Computed density of states near the Fermi level and formation energy for crystals that contain tin

These are calculated values, not measured ones: density of states near the Fermi level and formation energy for 13 crystals that contain tin, computed with rVV10 using the unnamed plane-wave code.

| crystal | structure | DOS within 0.2 eV of the Fermi level (states/eV per atom) | formation energy (eV/atom) |
|---|---|---|---|
| VSnS4 | C2/m | 0.466 | −0.6510 |
| HfSnTe2Se2 | P3m1 | 0.285 | −0.5748 |
| HgSnTeSe | Pm | 0.434 | −0.1941 |
| WSnSe4 | P3m1 | 0.326 | −0.1576 |
| NbSnTe4 | P3m1 | 0.872 | −0.1483 |
| Sn2TeSe2S | P3m1 | 0.555 | −0.1479 |
| CuAgPdSn | Pmmm | 0.399 | −0.1064 |
| MoSnTe4 | P3m1 | 0.777 | 0.0535 |
| Si4Ge2SnC3 | P3m1 | 0.230 | 0.1307 |
| TiGeSnC | R3m | 0.654 | 0.2262 |
| TaSi2SnC2 | P3m1 | 0.560 | 0.2344 |
| Si3Ge2Sn2C3 | P3m1 | 0.152 | 0.3391 |
| GeSnPb3C3 | P3m1 | 0.226 | 1.1319 |

Of all entries, GeSnPb3C3 has the highest formation energy (1.1319 eV/atom), while the formation energy of VSnS4 is lowest (−0.6510 eV/atom). The formation energy does not follow the density of states near the Fermi level in any clear way across these crystals. Of these crystals, 5 contain carbon. Their mean formation energy is 0.4125 eV/atom, while the others have a mean of −0.2408 eV/atom. A close match in density of states near the Fermi level does not mean a close formation energy. Si4Ge2SnC3 and GeSnPb3C3 have 0.230 states/eV per atom and 0.226 states/eV per atom, but 0.1307 eV/atom and 1.1319 eV/atom.